Table of mean nearest-neighbour distance, work function and surface energy for films that contain titanium

This entry collects mean nearest-neighbour distance, work function and surface energy of 8 films that contain titanium, each obtained with PBEsol in GPAW.

```
crystal         crystal structure    film  mean nearest-neighbour distance (Å)  work function (eV)  surface energy (J/m²)
HfTiNb2C4(010)               C2/m   6.3 Å                               2.0873                3.88                  3.639
TiCoSi(010)                  Pnma   7.3 Å                               2.3207                4.58                  2.882
TiGa(110)                  P4/mmm   3.9 Å                               2.7670                4.08                  1.723
ZrTiSi2(010)               Pmc2_1  10.3 Å                               2.5074                3.80                  2.529
Ti2Ga(10-10)             P6_3/mmc  15.5 Å                               2.5990                3.92                  2.341
TiNbGe2(100)                 Cmmm   7.2 Å                               2.6092                4.11                  1.970
TiNbC2(11-20)                R-3m   9.3 Å                               2.1178                3.95                  3.727
TiNiGe2(100)               Pmn2_1   5.8 Å                               2.4809                4.52                  1.322
```

In general, the surface energy is lower where the mean nearest-neighbour distance is larger. Compare Ti2Ga(10-10) with TiNiGe2(100): the mean nearest-neighbour distance is 2.5990 Å against 2.4809 Å, while the surface energy is 2.341 J/m² against 1.322 J/m², so the surface energy of Ti2Ga(10-10) is higher despite its larger mean nearest-neighbour distance. A close mean nearest-neighbour distance, 2.5074 Å against 2.4809 Å, does not give ZrTiSi2(010) and TiNiGe2(100) a close surface energy, which is 2.529 J/m² against 1.322 J/m². The 3 crystals that contain niobium have a mean surface energy of 3.112 J/m², the others one of 2.159 J/m².